# Table of mean nearest-neighbour distance and surface energy for films with (10-10) faces

Listed below are the mean nearest-neighbour distance and surface energy of 9 films with (10-10) faces, each computed at the SevenNet-l3i5 level with SevenNet.

```
crystal            crystal structure    film  mean nearest-neighbour distance (Å)  surface energy (J/m²)
Ru(10-10)                        hcp  11.6 Å                                 2.66                  2.840
ScAl3O6(10-10)                 P-3m1   5.4 Å                                 1.84                  0.973
CoNi(10-10)                     R-3m   3.5 Å                                 2.35                  2.220
CsC8(10-10)                   P6/mmm   4.3 Å                                 1.50                  2.075
Ni(10-10)                        hcp   8.6 Å                                 2.46                  2.139
CsIBr2(10-10)                   R-3m  11.1 Å                                 2.97                  0.032
TiNbAl2Ru4(10-10)               R-3m   6.2 Å                                 2.53                  2.383
TiTaB2(10-10)                   R-3m   5.6 Å                                 2.08                  2.029
YGaPt2(10-10)               P6_3/mmc  11.3 Å                                 2.64                  1.470
```

Of the crystals in the table, CsIBr2(10-10) had the largest mean nearest-neighbour distance (2.97 Å) and CsC8(10-10) the smallest mean nearest-neighbour distance (1.50 Å). A comparison of the surface energy with the mean nearest-neighbour distance revealed no systematic connection for these crystals.